This table covers 8 crystals that contain sulfur. For each crystal it gives the band gap, effective hole mass and mean nearest-neighbour distance. The values come from calculations with LDA, run in GPAW.

| crystal | structure | band gap (eV) | hole mass (mₑ) | mean nearest-neighbour distance (Å) |
|---|---|---|---|---|
| WMoSe3S | Cm | 0.745 | 0.88 | 2.44 |
| W2Se3S | Cm | 0.845 | 0.80 | 2.44 |
| Na2In2SeS3 | Cm | 1.311 | 0.73 | 2.67 |
| Na2In2Se3S | Cm | 1.011 | 0.61 | 2.73 |
| Mg3HgS4 | P-4m2 | 1.811 | 0.61 | 2.43 |
| HfPtS4 | P2/m | 0.535 | 0.53 | 2.42 |
| ZnGa2S4 | I-4 | 2.279 | 0.42 | 2.29 |
| Zn2BeS3 | P3m1 | 2.705 | 0.42 | 2.18 |

As a rule, a larger mean nearest-neighbour distance goes with a larger effective hole mass in this table. Na2In2Se3S and WMoSe3S form an exception. Na2In2Se3S has the larger mean nearest-neighbour distance of the two, with 2.73 Å against 2.44 Å. Its effective hole mass, however, is smaller, with 0.61 mₑ against 0.88 mₑ.

WMoSe3S has a mean nearest-neighbour distance of 2.44 Å, close to the 2.43 Å of Mg3HgS4. Its effective hole mass of 0.88 mₑ is clearly apart from the 0.61 mₑ of Mg3HgS4. The largest mean nearest-neighbour distance belongs to Na2In2Se3S. The smallest mean nearest-neighbour distance belongs to Zn2BeS3.